For this exercise we calculated the band gap and mean nearest-neighbour distance of 9 sheets that contain platinum with PBE, using Quantum ESPRESSO, and collected the results in the table.

```
crystal     band gap (eV)  mean nearest-neighbour distance (Å)
TiPtSeS3             0.85                               2.3899
Pt3SeS5              1.68                               2.4138
HfPt2S6              1.57                               2.4314
Pt3Se4S2             1.49                               2.4606
Pt3TeSe2S3           1.34                               2.4802
TiPtSe4              0.00                               2.5483
HfPtSe4              0.32                               2.5839
ZrPtSe4              0.22                               2.5905
Zr2HfPtTe8           0.00                               2.8291
```

In most cases, the crystal with the larger mean nearest-neighbour distance has the smaller band gap. The tendency does not hold for HfPt2S6 and TiPtSeS3. The mean nearest-neighbour distance of HfPt2S6 is larger, 2.4314 Å against 2.3899 Å, but its band gap, 1.57 eV, is larger than that of TiPtSeS3, 0.85 eV. The mean nearest-neighbour distance ranges from 2.3899 Å for TiPtSeS3 to 2.8291 Å for Zr2HfPtTe8.